The table lists degree of spin polarisation near the Fermi level, mean nearest-neighbour distance and density of states near the Fermi level for 7 crystals of space group Cmmm, calculated with PBEsol in VASP 6.6.1. Mean atomic masses come from the chemical formulas, not from the calculations.

<table>
<tr><th>crystal</th><th>degree of spin polarisation (%)</th><th>mean nearest-neighbour distance (Å)</th><th>mean atomic mass (u)</th><th>DOS within 0.2 eV of the Fermi level (states/eV per atom)</th></tr>
<tr><td>Co2NiRu</td><td>16.4</td><td>2.50</td><td>69.4</td><td>1.396</td></tr>
<tr><td>CoPd</td><td>72.4</td><td>2.52</td><td>82.7</td><td>0.996</td></tr>
<tr><td>Mn2FePd3</td><td>64.0</td><td>2.64</td><td>80.8</td><td>0.921</td></tr>
<tr><td>MnMoO4</td><td>38.5</td><td>1.91</td><td>35.8</td><td>0.531</td></tr>
<tr><td>VSbO4</td><td>82.1</td><td>1.99</td><td>39.4</td><td>0.524</td></tr>
<tr><td>ZnCuF4</td><td>100.0</td><td>1.99</td><td>34.2</td><td>0.451</td></tr>
<tr><td>HfMoO4</td><td>98.3</td><td>2.03</td><td>56.4</td><td>0.330</td></tr>
</table>

Of all entries, Co2NiRu shows the lowest degree of spin polarisation near the Fermi level, 16.4 %, and ZnCuF4 the highest degree of spin polarisation near the Fermi level, 100.0 %. Sorting by density of states near the Fermi level roughly reverses the order by degree of spin polarisation near the Fermi level: the higher the density of states near the Fermi level, the lower the degree of spin polarisation near the Fermi level, on the whole. Not every pair follows the rule. The density of states near the Fermi level of CoPd is higher than that of MnMoO4, 0.996 states/eV per atom against 0.531 states/eV per atom, yet its degree of spin polarisation near the Fermi level, 72.4 %, is higher than that of MnMoO4, 38.5 %.